I used VASP with PBE to calculate the mean nearest-neighbour distance and work function of 6 films with (0001) faces that contain yttrium. The table collects the results.

```
crystal                          film  mean nearest-neighbour distance (Å)  work function (eV)
Ca2LaY(0001)   9 Å, Ca at the surface                                3.546               2.979
Y2Al9In(0001)   8 Å, Y at the surface                                2.879               3.500
TbY2(0001)      9 Å, Y at the surface                                3.518               3.463
LuY(0001)      11 Å, Y at the surface                                3.428               3.318
LaY2(0001)      9 Å, Y at the surface                                3.547               3.235
La3Y(0001)     9 Å, La at the surface                                3.644               3.172
```

The mean nearest-neighbour distance and the work function tend to move in opposite directions, with some exceptions. One deviation concerns TbY2(0001) and LuY(0001): with 3.518 Å against 3.428 Å, TbY2(0001) has the larger mean nearest-neighbour distance, yet its work function, 3.463 eV, is larger than the 3.318 eV of LuY(0001). The 3 crystals that contain lanthanum have a mean work function of 3.129 eV, the others one of 3.427 eV. The work function of Y2Al9In(0001), 3.500 eV, is the largest in the table, and that of Ca2LaY(0001), 2.979 eV, is the smallest.